In the table, 8 crystals of space group P312 that contain oxygen appear with their minimum direct gap, effective electron mass and lattice parameter a. Each value was calculated with PBEsol in the unnamed code.

| crystal | minimum direct gap (eV) | electron mass (mₑ) | a (Å) |
|---|---|---|---|
| Ti3GeO8 | 3.56 | 1.468 | 5.800 |
| Si3GeO8 | 4.61 | 0.710 | 5.068 |
| Hf3GeO8 | 4.63 | 0.708 | 6.053 |
| GaBiTeO6 | 2.37 | 0.506 | 5.176 |
| BaBiAsO6 | 1.84 | 0.472 | 5.285 |
| GeSn3O8 | 2.15 | 0.452 | 5.516 |
| SrBiSbO6 | 1.99 | 0.430 | 5.439 |
| CaBiAsO6 | 1.91 | 0.417 | 5.211 |

The largest minimum direct gap in the table belonged to Hf3GeO8, at 4.63 eV, while BaBiAsO6 had the smallest minimum direct gap, at 1.84 eV. On the whole, the effective electron mass was larger where the minimum direct gap was larger. One exception was Hf3GeO8. Its minimum direct gap of 4.63 eV was larger than the 3.56 eV of Ti3GeO8, but its effective electron mass of 0.708 mₑ was smaller than the 1.468 mₑ of Ti3GeO8. The comparison of SrBiSbO6 and BaBiAsO6 gave a further exception. For SrBiSbO6 the minimum direct gap came out larger, at 1.99 eV against 1.84 eV, and the effective electron mass came out smaller, at 0.430 mₑ against 0.472 mₑ.